For 7 crystals of three elements, the effective electron mass and effective hole mass were calculated with GLLB-SC, using GPAW. The results are gathered in the table below. Before these calculations, the structures had been relaxed with another method, PBE. Unlike the other columns, the mean atomic mass does not come from the calculations but from the formula of each crystal.

| crystal | structure | mean atomic mass (u) | electron mass (mₑ) | hole mass (mₑ) |
|---|---|---|---|---|
| HfSn3O8 | C2/m | 55.22 | 0.323 | 1.753 |
| BiVO4 | I4_1/amd | 53.99 | 1.543 | 0.884 |
| AlIn2N3 | Cmc2_1 | 49.77 | 0.156 | 0.432 |
| Ga2InN3 | Cm | 49.38 | 0.120 | 0.308 |
| Zr3Ge3N8 | C2 | 43.12 | 0.627 | 1.154 |
| GeSnO4 | Pmn2_1 | 42.56 | 0.233 | 1.711 |
| ZnGeN2 | Pna2_1 | 41.51 | 0.184 | 0.460 |

Of all the crystals listed, BiVO4 has the largest effective electron mass, at 1.543 mₑ. The smallest effective electron mass belongs to Ga2InN3, at 0.120 mₑ. If we compare the effective hole mass with the effective electron mass, we see a general tendency for a larger effective hole mass to come with a larger effective electron mass. We should not read too much into this tendency. For HfSn3O8 the effective hole mass is 1.753 mₑ and for BiVO4 it is 0.884 mₑ, so HfSn3O8 has the larger effective hole mass. Its effective electron mass, however, is smaller, at 0.323 mₑ against 1.543 mₑ. Among the crystals, 3 contain oxygen. Their mean effective electron mass is 0.700 mₑ, against 0.272 mₑ for the other crystals.